**Calculated values: maximum zone-centre phonon frequency without LO shift, Fermi velocity and volume per atom of crystals of two elements**

This table covers 11 crystals of two elements. Their maximum zone-centre phonon frequency without LO shift, Fermi velocity and volume per atom were obtained from calculations with HISS in the unnamed code.

<table>
<tr><th>crystal</th><th>max. phonon at Γ, no LO shift (cm⁻¹)</th><th>mean Fermi velocity (×10⁵ m/s)</th><th>volume per atom (Å³)</th></tr>
<tr><td>Zr3Ag (I4/mmm)</td><td>192.9</td><td>3.205</td><td>21.6</td></tr>
<tr><td>Cu2Rh (CdI2 type)</td><td>236.9</td><td>9.349</td><td>12.6</td></tr>
<tr><td>Zr3In (I4/mmm)</td><td>221.1</td><td>4.218</td><td>22.6</td></tr>
<tr><td>TiS (NiAs type)</td><td>355.8</td><td>3.278</td><td>14.3</td></tr>
<tr><td>In2Rh (antifluorite)</td><td>168.0</td><td>11.333</td><td>20.8</td></tr>
<tr><td>TaPd (CsCl type)</td><td>96.4</td><td>4.204</td><td>16.5</td></tr>
<tr><td>AlNi (CsCl type)</td><td>298.3</td><td>10.508</td><td>11.6</td></tr>
<tr><td>NiSn (CsCl type)</td><td>129.6</td><td>8.131</td><td>15.5</td></tr>
<tr><td>ZrN (rock salt)</td><td>522.2</td><td>12.167</td><td>11.8</td></tr>
<tr><td>In2Ag (antifluorite)</td><td>128.1</td><td>15.210</td><td>24.3</td></tr>
<tr><td>Cu2Ir (CdI2 type)</td><td>239.8</td><td>5.409</td><td>12.7</td></tr>
</table>

The volume per atom is largest for In2Ag, with 24.3 Å³, and smallest for AlNi, with 11.6 Å³. In most pairs of crystals, the one whose maximum zone-centre phonon frequency without LO shift is higher has the smaller volume per atom. Take Zr3In and TaPd. The maximum zone-centre phonon frequency without LO shift of Zr3In is higher, 221.1 cm⁻¹ against 96.4 cm⁻¹, but its volume per atom, 22.6 Å³, is larger than that of TaPd, 16.5 Å³. The 3 crystals that contain indium have a mean volume per atom of 22.6 Å³. For the others, the mean is 14.6 Å³.